## Computed values for films with (100) faces: minimum direct gap and electron affinity

The table lists the minimum direct gap and electron affinity of 8 films with (100) faces. The values were calculated with rev-vdW-DF2 in CP2K. The calculations used structures relaxed beforehand with r2SCAN.

```
crystal          crystal structure    film  minimum direct gap (eV)  electron affinity (eV)
AlInTl2Se4(100)              I-42m   8.0 Å                      1.1                   4.992
In3As2P(100)                 I-4m2   6.4 Å                      0.9                   4.527
Ag2HgSiTe4(100)              I-42m  12.6 Å                      1.0                   4.502
Al4GaSb5(100)                 Imm2   8.7 Å                      0.8                   4.130
Sn4PbTe4Se(100)             I4/mmm   8.8 Å                      0.5                   4.098
ZrSe2(100)                  Pca2_1  10.0 Å                      1.0                   3.558
SrAgSF(100)                 P4/nmm   6.1 Å                      0.5                   3.313
BaMgSi(100)                 P4/nmm   4.6 Å                      0.4                   2.001
```

The smallest minimum direct gap is found for BaMgSi(100), with 0.4 eV. The largest is found for AlInTl2Se4(100), with 1.1 eV. Most crystals with a larger electron affinity also show a larger minimum direct gap. Compare Al4GaSb5(100) and ZrSe2(100). The electron affinity is 4.130 eV for Al4GaSb5(100) and 3.558 eV for ZrSe2(100). The minimum direct gap is 0.8 eV for Al4GaSb5(100) and 1.0 eV for ZrSe2(100). So Al4GaSb5(100) has the larger electron affinity but the smaller minimum direct gap. The electron affinity is almost equal for Al4GaSb5(100) (4.130 eV) and Sn4PbTe4Se(100) (4.098 eV). The minimum direct gap is not: 0.8 eV against 0.5 eV.